Calculated outward shift of the neighbours, maximum shift of a host atom, maximum atomic spin moment and gap between filled and empty levels for a set of point defects in crystals that contain vanadium

We report outward shift of the neighbours, maximum shift of a host atom, maximum atomic spin moment and gap between filled and empty levels of 8 point defects in crystals that contain vanadium, all computed with r2SCAN using VASP.

```
crystal  crystal structure                                     defect  mean outward shift of neighbours (Å)  max. shift of a host atom (Å)  max. spin moment of an atom (μB)  gap between filled and empty levels (eV)
MgV2O6                C2/m         Mg-on-V antisite, cell of 27 atoms                                -0.017                          0.991                              0.42                                     1.656
YVO4              I4_1/amd                V vacancy, cell of 35 atoms                                -0.450                          1.736                              0.39                                     1.175
BiVO4               I4_1/a               Bi vacancy, cell of 23 atoms                                 0.234                          0.657                              0.51                                     0.532
RbVBr3            P6_3/mmc                V vacancy, cell of 29 atoms                                 0.284                          0.401                              2.49                                     0.311
HfVO4               Pmn2_1         V-on-Hf antisite, cell of 24 atoms                                -0.085                          0.232                              1.44                                     0.155
TiVO3                  R3c         Ti-on-V antisite, cell of 40 atoms                                -0.031                          0.040                              2.29                                     0.000
YV2InO8                I-4  O vacancy (3-fold site), cell of 23 atoms                                 0.021                          0.460                              1.21                                     0.000
TaVO5                 Pnma  O vacancy (site 1 of 4), cell of 27 atoms                                 0.319                          0.337                              1.45                                     0.000
```

Maximum atomic spin moment and maximum shift of a host atom tend to move in opposite directions across the table. The V vacancy in RbVBr3 and the V-on-Hf antisite in HfVO4 run against this trend. The maximum atomic spin moment of the V vacancy in RbVBr3 is larger (2.49 μB against 1.44 μB), but its maximum shift of a host atom is larger (0.401 Å against 0.232 Å).